Calculated elastic constant C33, Debye temperature, shear modulus and elastic constant C12 of crystals that contain zirconium

This table collects elastic constant C33, Debye temperature, shear modulus and elastic constant C12 for 11 crystals that contain zirconium, all obtained from PET-OMat-S calculations in UPET 0.3.1.

```
crystal      structure  C33 (GPa)  elastic Debye temperature (K)  shear modulus (GPa)  C12 (GPa)
Cs2ZrNi3F12       R-3m       68.3                          318.0                 25.2       31.9
Zr2SiGeS2        P-4m2      218.4                          498.1                 84.8       68.5
Zr5Al2C3          R-3m      249.3                          530.9                 92.6       76.5
Zr5AuSn3      P6_3/mcm      181.3                          309.6                 58.0       76.6
Zr5C2N3           R-3m      394.8                          649.0                144.6      129.2
ZrHf2Ti2N5         R3m      412.1                          587.1                144.5      147.6
ZrNb2MoN4         P3m1      568.4                          644.9                150.8      160.2
Zr3Hf2CN4         I4mm      494.8                          558.5                144.3      179.2
ZrTaC2          P4/mmm      581.6                          614.2                186.8      180.0
Zr3WO8           P-4m2      299.5                          535.7                 94.3      207.5
ZrMo2CN2        I4/mmm      580.1                          531.4                102.0      273.5
```

The shear modulus and the elastic constant C33 tend to rise together. Where the shear modulus is higher, the elastic constant C33 is mostly higher. The tendency does not hold for Zr5C2N3 and ZrMo2CN2. Although Zr5C2N3 has the higher shear modulus, 144.6 GPa against 102.0 GPa, its elastic constant C33 of 394.8 GPa is lower than the 580.1 GPa of ZrMo2CN2. ZrTaC2 has the highest elastic constant C33 in the table, 581.6 GPa, and Cs2ZrNi3F12 the lowest, 68.3 GPa. Whether all listed crystals can be made is not established by these calculations. Some are known only on paper.